# Crystals that contain hafnium: longitudinal speed of sound, elastic constant C11 and formation energy

Below are the longitudinal speed of sound, elastic constant C11 and formation energy of 10 crystals that contain hafnium. We calculated them with MACE-MPA-0, using MACE.

<table>
<tr><th>crystal</th><th>structure</th><th>longitudinal speed of sound (km/s)</th><th>C11 (GPa)</th><th>formation energy (eV/atom)</th></tr>
<tr><td>HfAl3</td><td>Cu3Au type</td><td>5.7</td><td>183</td><td>−0.3791</td></tr>
<tr><td>HfAl3</td><td>I4/mmm</td><td>6.1</td><td>211</td><td>−0.3851</td></tr>
<tr><td>HfRuSi</td><td>half-Heusler</td><td>4.8</td><td>224</td><td>−0.4615</td></tr>
<tr><td>Hf2Al3Pd</td><td>R-3m</td><td>5.3</td><td>250</td><td>−0.6393</td></tr>
<tr><td>ScHfTaO6</td><td>P4_2nm</td><td>6.7</td><td>257</td><td>−3.4657</td></tr>
<tr><td>BaCaHf2O6</td><td>P4mm</td><td>5.5</td><td>267</td><td>−3.4816</td></tr>
<tr><td>HfMoP2</td><td>P-3m1</td><td>6.2</td><td>270</td><td>−0.8306</td></tr>
<tr><td>Hf3NbO8</td><td>P4/mmm</td><td>6.4</td><td>404</td><td>−3.3678</td></tr>
<tr><td>Hf3NbN4</td><td>P4/mmm</td><td>6.0</td><td>449</td><td>−1.6191</td></tr>
<tr><td>ZrHf5N6</td><td>P-6m2</td><td>6.1</td><td>474</td><td>−1.7696</td></tr>
</table>

On the whole, a crystal with a higher elastic constant C11 has a lower formation energy. This is a tendency, not a law. Hf3NbN4 is an exception. Its elastic constant C11 is higher than that of ScHfTaO6 (449 GPa against 257 GPa). Yet its formation energy is higher: −1.6191 eV/atom against −3.4657 eV/atom. HfAl3 (Cu3Au type) has the highest formation energy in the table, at −0.3791 eV/atom. BaCaHf2O6 has the lowest formation energy, at −3.4816 eV/atom. BaCaHf2O6 and HfMoP2 have almost the same elastic constant C11: 267 GPa and 270 GPa. Their formation energy differs clearly, −3.4816 eV/atom against −0.8306 eV/atom. The mean formation energy is −3.4384 eV/atom for the 3 crystals that contain oxygen, and −0.8692 eV/atom for the rest.